# Calculated change in volume per atom and distance to the site's neighbours of point defects in crystals that contain germanium

This table contains 11 point defects in crystals that contain germanium together with their change in volume per atom and distance to the site's neighbours, each calculated with r2SCAN as implemented in the unnamed code.

```
crystal     crystal structure                      defect  change in volume (%)  mean distance to neighbours (Å)
Th2SiGeO8               I-4m2  Al-doped, cell of 48 atoms                 -0.24                            1.764
Si7GeC8                   R3m                     12.5% N                 -0.66                            1.917
NiPd2PtGe4                 Pm                    12.5% As                  0.88                            2.543
MgGeP2                  I-42d  Ga-doped, cell of 40 atoms                  0.12                            2.357
Si9Ge                      Cm   P-doped, cell of 30 atoms                 -0.85                            2.341
Si5Ge3Sn6                  Cm  Al-doped, cell of 28 atoms                 -1.48                            2.626
ZnCu2GeS4              Pmn2_1                      25% Ga                  1.12                            2.304
La2MgGeO6                 R-3  Ga-doped, cell of 70 atoms                  0.47                            1.964
SiGe3O8                  C2/m  Ga-doped, cell of 48 atoms                  1.82                            1.938
SiGe13                    R3m                    7.69% Ga                  0.22                            2.464
Ge                    diamond                     6.25% P                  0.23                            2.458
```

- The distance to the site's neighbours and the change in volume per atom show no systematic relation here.
- With 1.82 %, the change in volume per atom of Ga-doped SiGe3O8 is the largest in the set. With -1.48 %, that of Al-doped Si5Ge3Sn6 is the smallest.
- For Si7GeC8 with 12.5% N and Ga-doped SiGe3O8, the distance to the site's neighbours differs only slightly (1.917 Å against 1.938 Å), whereas the change in volume per atom differs considerably (-0.66 % against 1.82 %).